Using Quantum ESPRESSO with PBEsol, the formation energy and density of states near the Fermi level were computed for 7 crystals of space group Fm-3m. The table below summarises the results. The mean atomic mass given in the table was not a result of the calculations but followed from the chemical formula.

| crystal | formation energy (eV/atom) | DOS within 0.2 eV of the Fermi level (states/eV per atom) | mean atomic mass (u) |
|---|---|---|---|
| Ba2CdOsC6 | 1.71 | 0.56 | 64.94 |
| In3Au | 0.01 | 0.40 | 135.36 |
| La2AlFeSe6 | -0.98 | 0.63 | 83.45 |
| Rb2SbBr6 | -1.26 | 0.32 | 85.79 |
| Sr2CdOsO6 | -1.85 | 0.39 | 57.39 |
| CaSc2GeO6 | -2.17 | 0.88 | 29.86 |
| BaCaNb2O6 | -2.89 | 0.25 | 45.92 |

The highest formation energy in the table was that of Ba2CdOsC6 (1.71 eV/atom), and the lowest was that of BaCaNb2O6 (-2.89 eV/atom). The formation energy and the mean atomic mass generally rose together: a higher formation energy mostly went with a higher mean atomic mass. One exception was Ba2CdOsC6, whose formation energy of 1.71 eV/atom was higher than the -1.26 eV/atom of Rb2SbBr6, while its mean atomic mass, 64.94 u, was lower than that of Rb2SbBr6, 85.79 u. Splitting the table gave a mean formation energy of -2.30 eV/atom for the 3 crystals that contain oxygen and of -0.13 eV/atom for the others.

These calculations did not show whether all of the crystals could actually be made, and some of them existed only on paper.